For 11 crystals of space group P-3m1, we collect here the density of states near the Fermi level and degree of spin polarisation near the Fermi level as calculated with LDA using FLEUR. All calculations start from structures that had already been relaxed with PBEsol. The mean atomic mass is not a calculated result but follows directly from the chemical formula.

| crystal | mean atomic mass (u) | DOS within 0.2 eV of the Fermi level (states/eV per atom) | degree of spin polarisation (%) |
|---|---|---|---|
| LuScMn2O6 | 43 | 0.15 | 31 |
| NiCu | 61 | 1.14 | 56 |
| CaMn2Se3 | 64 | 0.51 | 27 |
| Ni2Pd | 75 | 1.73 | 75 |
| Pr2SeO2 | 79 | 3.75 | 100 |
| Zn2Cr3Au | 81 | 1.15 | 23 |
| Mn3Zn2Au | 82 | 0.95 | 48 |
| Zn2Fe3Au | 83 | 0.68 | 41 |
| MnNiTe2 | 92 | 0.70 | 11 |
| Ni2Pt | 104 | 1.65 | 72 |
| CaMn2Bi2 | 114 | 1.38 | 52 |

Broadly, crystals with a higher degree of spin polarisation near the Fermi level also tend to have a higher density of states near the Fermi level. Not every crystal follows this pattern. Compare LuScMn2O6 and MnNiTe2, whose degree of spin polarisation near the Fermi level values are 31 % and 11 %, respectively. Although the degree of spin polarisation near the Fermi level of LuScMn2O6 is higher, its density of states near the Fermi level (0.15 states/eV per atom) is lower than that of MnNiTe2 (0.70 states/eV per atom). Taken as a group, the 5 crystals that contain manganese show a mean degree of spin polarisation near the Fermi level of 34 %. For the remaining crystals the mean is 61 %.